Minimum direct gaps of crystals that contain scandium

This table gives minimum direct gaps for 9 crystals that contain scandium. The values are not measured. They were calculated with r2SCAN+D3(BJ)-ATM, using the unnamed code. All structures had first been relaxed with r2SCAN. The properties were then calculated with another method. Unlike the other columns, the mean atomic mass is fixed by the formula and needs no calculation.

```
crystal	minimum direct gap (eV)	mean atomic mass (u)
ScTaO4 (C2/c)	4.432	48.32
ScIn2Cu3O6 (C2/m)	1.395	46.77
ScCuS2 (I-42d)	1.507	43.16
Sc2TaNbO8 (I-4)	4.192	40.98
Sc2S3 (C2/m)	1.657	37.22
Sc2AlInO6 (R3)	4.587	32.77
ScGaSiGeO7 (P1)	4.660	29.76
Sc2SiGeO7 (Cm)	5.181	27.51
YScSi2O7 (C2)	5.514	27.46
```

Crystals with a larger minimum direct gap mostly have a lower mean atomic mass. This is a tendency, not a strict rule. The tendency does not hold for ScTaO4 and ScCuS2. For ScTaO4, the minimum direct gap is 4.432 eV and the mean atomic mass is 48.32 u. For ScCuS2, they are 1.507 eV and 43.16 u. So ScTaO4 has the larger minimum direct gap but the higher mean atomic mass.